The table below collects the density and volume per atom for 13 crystals of three elements. Every value comes from a PET-OMat-S calculation carried out in UPET.

```
crystal      structure  density (g/cm³)  volume per atom (Å³)
Cu6PtIr          P-6m2           12.525                 12.74
DyIn5Rh         P4/mmm            8.514                 23.39
MgAuSn    half-Heusler            8.146                 23.10
LuAl7Au3          R-3c            8.039                 17.93
ZrNb2N3           Immm            7.725                 11.43
Fe2Co2N         P4/mmm            7.646                 10.58
TaWSe8            P422            7.279                 22.73
ErScC4            Pmmm            7.255                  9.93
La2CuAg         P4/mmm            7.112                 26.22
ScPdC2          P4/nmm            5.988                 12.16
MgSc2Tl        Heusler            5.784                 22.87
KTlO              C2/m            5.763                 24.92
Zn3Se2S           P3m1            4.756                 22.47
```

Of all entries, Cu6PtIr has the highest density, at 12.525 g/cm³, while Zn3Se2S has the lowest density, at 4.756 g/cm³. There is no evident connection between the volume per atom and the density of the crystals listed here. A crystal's density is its mean atomic mass over its volume per atom. Expressed in u and Å³, this ratio becomes a density in g/cm³ once it is multiplied by 1.6605.